Mean nearest-neighbour distance, formation energy and density in crystals that contain niobium

Here are 17 crystals that contain niobium, each with its mean nearest-neighbour distance, formation energy and density. None of these numbers is measured. They come from PBE calculations that I ran in SIESTA 5.4.2.

| crystal | mean nearest-neighbour distance (Å) | formation energy (eV/atom) | density (g/cm³) |
|---|---|---|---|
| Zr2Hf4NbN7 (C2/m) | 2.24 | −1.8539 | 10.927 |
| Zr7Nb2 (P-6m2) | 2.94 | 0.0782 | 6.885 |
| NbMoS4 (Cmmm) | 2.41 | −0.7663 | 4.465 |
| NbAl5 (P6_322) | 2.81 | −0.2078 | 3.849 |
| Hf3Nb5C8 (Amm2) | 2.26 | −0.7791 | 9.678 |
| TaNbO5 (Pmm2) | 1.89 | −2.8267 | 5.902 |
| Nb3Bi (Pm-3n) | 2.78 | 0.0563 | 10.301 |
| Ca2HfNbO6 (P4/mmm) | 2.19 | −3.0524 | 5.516 |
| Hf2TaNb2CN4 (Cm) | 2.19 | −1.3572 | 11.485 |
| Nb2Ge3Pb4C3 (P3m1) | 2.47 | 0.6728 | 7.659 |
| Zr2TiNbSi8 (Pmm2) | 2.56 | −0.5728 | 4.793 |
| NbPb2BiO6 (P4/mmm) | 2.25 | −1.5377 | 8.572 |
| TaNbP2O8 (Immm) | 1.79 | −1.9949 | 6.534 |
| KLiNb2O6 (R3) | 2.00 | −2.5993 | 4.215 |
| Ca2NbBiO6 (P4/mmm) | 2.24 | −2.2169 | 5.210 |
| TaNbWSi6 (I4mm) | 2.66 | −0.4140 | 8.017 |
| NbW3CN3 (P3m1) | 2.20 | −0.4861 | 13.641 |

Zr7Nb2 has the largest mean nearest-neighbour distance here (2.94 Å), while TaNbP2O8 sits at the other end with 1.79 Å. I see a general tendency for the formation energy to be higher when the mean nearest-neighbour distance is larger. It is a tendency, not a law. The tendency does not hold for Ca2HfNbO6 compared with TaNbP2O8. Although the mean nearest-neighbour distance of Ca2HfNbO6 is larger (2.19 Å against 1.79 Å), its formation energy, −3.0524 eV/atom, is lower than the −1.9949 eV/atom of TaNbP2O8. Ca2NbBiO6 and NbW3CN3 have almost the same mean nearest-neighbour distance, 2.24 Å and 2.20 Å, but clearly different formation energies: −2.2169 eV/atom and −0.4861 eV/atom.